For 6 nitrogen vacancies we calculated the defect formation energy, maximum shift of a host atom and outward shift of the neighbours with SevenNet-l3i5 in SevenNet. The values are set out in the following table.

```
crystal	crystal structure	defect	defect formation energy (eV)	max. shift of a host atom (Å)	mean outward shift of neighbours (Å)
Ta6CN2	P312	N vacancy (site 1 of 2), cell of 26 atoms	2.76	0.03	-0.006
GaInN2	P3m1	N vacancy (next to 3 Ga and 1 In), cell of 35 atoms	2.93	0.37	0.074
YSc2N3	P2/m	N vacancy (site 3 of 4), cell of 23 atoms	3.26	0.15	0.099
TaNb2N3	P-6m2	N vacancy (next to 6 Nb), +1.5% biaxial strain in the (0001) plane, cell of 23 atoms	3.62	0.06	0.025
GaIn3N4	P3m1	N vacancy (site 2 of 4), cell of 31 atoms	1.76	0.14	-0.118
GaN	wurtzite	N vacancy, cell of 35 atoms	4.69	0.23	-0.134
```

For this set of crystals, knowing the outward shift of the neighbours gives little guide to the maximum shift of a host atom.

The defects are neutral, and their energies are for atoms exchanged with the pure elements.